## Density and mean nearest-neighbour distance for a set of crystals that contain oxygen

This table gives calculated values of density and mean nearest-neighbour distance for 13 crystals that contain oxygen. The calculations were done with MACE-MPA-0 in MACE 0.3.16. The mean atomic mass in the table is not a result of the calculations. It follows directly from the chemical formula. A calculation like this says nothing about whether all of these crystals can be made. Some exist only on paper.

<table>
<tr><th>crystal</th><th>structure</th><th>density (g/cm³)</th><th>mean atomic mass (u)</th><th>mean nearest-neighbour distance (Å)</th></tr>
<tr><td>BaCdO2</td><td>P4/mmm</td><td>6.5</td><td>70.43</td><td>2.5867</td></tr>
<tr><td>Ca4ZnO5</td><td>I4/m</td><td>3.8</td><td>30.57</td><td>2.3055</td></tr>
<tr><td>Ba2SnO4</td><td>I4/mmm</td><td>6.4</td><td>65.34</td><td>2.2634</td></tr>
<tr><td>CdSnO2</td><td>Pm</td><td>6.3</td><td>65.78</td><td>2.1650</td></tr>
<tr><td>CaLaInO4</td><td>I4mm</td><td>5.6</td><td>51.11</td><td>2.1367</td></tr>
<tr><td>ScInO3</td><td>Pna2_1</td><td>5.7</td><td>41.55</td><td>2.1057</td></tr>
<tr><td>Ti2O3</td><td>Pnma</td><td>5.2</td><td>28.75</td><td>2.0774</td></tr>
<tr><td>Cr4O5</td><td>Cmcm</td><td>5.0</td><td>32.00</td><td>2.0503</td></tr>
<tr><td>Al2Ag2SO3</td><td>C2</td><td>4.8</td><td>43.72</td><td>1.9990</td></tr>
<tr><td>SrAl2SnO6</td><td>R3</td><td>5.3</td><td>35.63</td><td>1.9730</td></tr>
<tr><td>Zn2BeO3</td><td>Imm2</td><td>5.0</td><td>31.29</td><td>1.7798</td></tr>
<tr><td>Be3CuO4</td><td>Amm2</td><td>3.8</td><td>19.32</td><td>1.6612</td></tr>
<tr><td>Mg2BeB2O6</td><td>Pnn2</td><td>3.0</td><td>15.93</td><td>1.5420</td></tr>
</table>

The mean nearest-neighbour distance and the mean atomic mass tend to rise together in this table, although not without exception. Compared with Al2Ag2SO3, Ca4ZnO5 has the larger mean nearest-neighbour distance (2.3055 Å against 1.9990 Å), yet its mean atomic mass of 30.57 u is lower than the 43.72 u of Al2Ag2SO3. The mean nearest-neighbour distance ranges from 1.5420 Å for Mg2BeB2O6 up to 2.5867 Å for BaCdO2.